### Maximum shift of a host atom and defect formation energy across point defects in crystals that contain germanium

Here are 7 point defects in crystals that contain germanium, each with its maximum shift of a host atom and defect formation energy as calculated with PBEsol in GPAW 26.7.0.

| crystal | crystal structure | defect | max. shift of a host atom (Å) | defect formation energy (eV) |
|---|---|---|---|---|
| WMoSi3Ge | P4mm | Mo-on-W antisite, cell of 24 atoms | 0.0 | −0.485 |
| Si4GeSn3 | R3m | Si-on-Ge antisite, cell of 32 atoms | 0.0 | 0.121 |
| SiGe3 | P3m1 | Si-on-Ge antisite (site 3 of 9), cell of 36 atoms | 0.0 | −0.097 |
| SiGe | Pmma | Cu interstitial, cell of 33 atoms | 0.1 | 1.563 |
| MgZnGe2O6 | R3 | Zn-on-Ge antisite (site 1 of 2), cell of 40 atoms | 0.1 | 4.494 |
| SiGeO4 | Cmmm | O vacancy (next to 2 Ge and 1 Si), cell of 23 atoms | 0.2 | 4.715 |
| SrGe2 | CdI2 type | Sr interstitial, cell of 28 atoms | 1.6 | 4.707 |

The highest defect formation energy belongs to the O vacancy in SiGeO4 (4.715 eV), the lowest defect formation energy to the Mo-on-W antisite in WMoSi3Ge (−0.485 eV). Crystals with a higher defect formation energy tend to have a larger maximum shift of a host atom as well. The O vacancy in SiGeO4 and the Sr interstitial in SrGe2 are an exception. The O vacancy in SiGeO4 has a higher defect formation energy than the Sr interstitial in SrGe2 (4.715 eV and 4.707 eV), but a smaller maximum shift of a host atom (0.2 Å and 1.6 Å). The O vacancy in SiGeO4 and the Sr interstitial in SrGe2 are almost level in defect formation energy, at 4.715 eV and 4.707 eV. In maximum shift of a host atom they are well apart, at 0.2 Å and 1.6 Å.

Defect energies refer to neutral defects, with atoms exchanged with the pure elements.